### Density of states near the Fermi level and work function of films with (111) faces

Here, 19 films with (111) faces are listed with their density of states near the Fermi level and work function. Each value was computed with PBE in VASP. Before these calculations, all structures were relaxed with PBEsol.

```
crystal         crystal structure                     film  DOS within 0.2 eV of the Fermi level (states/eV per atom)  work function (eV)
TiPt3(111)             Cu3Au type                   11.3 Å                                                       0.45                5.21
ScIr3(111)             Cu3Au type                   11.2 Å                                                       1.03                4.50
La3Mg(111)             Cu3Au type                    5.8 Å                                                       1.52                3.11
TiZn3(111)             Cu3Au type                   11.1 Å                                                       0.82                3.83
ScTiIr6(111)                    –   9 Å, Ti at the surface                                                       1.16                4.89
NiMo3(111)             Cu3Au type                    4.4 Å                                                       1.10                4.52
LiScIr6(111)                    –   9 Å, Li at the surface                                                       0.99                4.73
Ta(111)                       bcc                   10.4 Å                                                       1.09                3.87
Rb2SbCl6(111)               Fm-3m                   17.5 Å                                                       0.37                5.18
Ni3Cu2Si4(111)                  –   9 Å, Cu at the surface                                                       0.38                4.21
Al2Pt(111)           antifluorite                   10.2 Å                                                       0.42                4.19
Cu(111)                       fcc                    8.3 Å                                                       0.33                4.77
W(111)                      Pm-3n                    6.9 Å                                                       1.01                4.40
Mo(111)                         –  10 Å, Mo at the surface                                                       0.74                3.99
FeNi3(111)             Cu3Au type                    4.0 Å                                                       1.11                5.01
NiSi2(111)               fluorite                    9.3 Å                                                       0.35                4.50
NbCo3(111)             Cu3Au type                   12.4 Å                                                       1.36                4.86
Al3Co(111)             Cu3Au type                   13.0 Å                                                       0.44                4.27
Al3Cu(111)             Cu3Au type                    9.0 Å                                                       0.38                4.03
```

Knowing the density of states near the Fermi level of a crystal in this table does not help much to guess its work function.